Using MACE-MPA-0 in MACE, we computed the longitudinal speed of sound, maximum zone-centre phonon frequency without LO shift and Poisson's ratio of 16 crystals that contain cadmium. The table summarizes these results. We list the mean atomic mass for reference. It derives from the formula, not from the calculations.

```
crystal	structure	mean atomic mass (u)	longitudinal speed of sound (km/s)	max. phonon at Γ, no LO shift (cm⁻¹)	Poisson's ratio
NaCdSi	P4/nmm	54.49	3.7	203.60	0.309
Cd4TeSeS2	C2/m	90.04	3.6	208.22	0.313
Na6CdSn2	C2/m	54.20	2.9	172.50	0.328
Mg2ZnCdTe4	Cm	92.10	3.5	246.51	0.332
Cd2Hg3Te3Se2	Cm	136.73	2.9	159.20	0.332
Mg3CdO4	P-4m2	31.17	6.2	578.58	0.334
Cd3Hg2Te5	R3m	137.64	2.9	146.32	0.335
MgCd4Te4S	Cm	101.64	3.3	247.02	0.342
Mg2ZnCdO4	Cm	36.30	5.6	521.35	0.358
ZrCdO3	cubic perovskite	50.33	6.1	595.03	0.370
Cd2PI	R-3m	95.67	3.2	173.79	0.370
HfCdCu2O4	C2/m	60.25	4.5	701.23	0.375
ZnCdCu2O4	P4/mmm	46.11	5.4	520.34	0.387
MgCd4O5	R3m	55.39	4.6	535.24	0.395
ZnCdCu2O4	Cm	46.11	4.8	464.70	0.409
CdCu5O6	P3m1	43.84	4.8	487.68	0.440
```

The maximum zone-centre phonon frequency without LO shift reaches its maximum of 701.23 cm⁻¹ for HfCdCu2O4. Its minimum, 146.32 cm⁻¹, belongs to Cd3Hg2Te5. Crystals with a higher longitudinal speed of sound tend to have a higher maximum zone-centre phonon frequency without LO shift. The trend is not strict. An exception appears for Mg2ZnCdO4 and HfCdCu2O4. Their longitudinal speeds of sound are 5.6 km/s and 4.5 km/s, so the longitudinal speed of sound of Mg2ZnCdO4 is higher. Their maximum zone-centre phonon frequencies without LO shift are 521.35 cm⁻¹ and 701.23 cm⁻¹, so the maximum zone-centre phonon frequency without LO shift of Mg2ZnCdO4 is lower. Averaged over the 8 crystals that contain oxygen, the maximum zone-centre phonon frequency without LO shift is 550.52 cm⁻¹. The other crystals give a mean of 194.64 cm⁻¹.

These calculations do not show whether all of these crystals can be made. Some exist only on paper.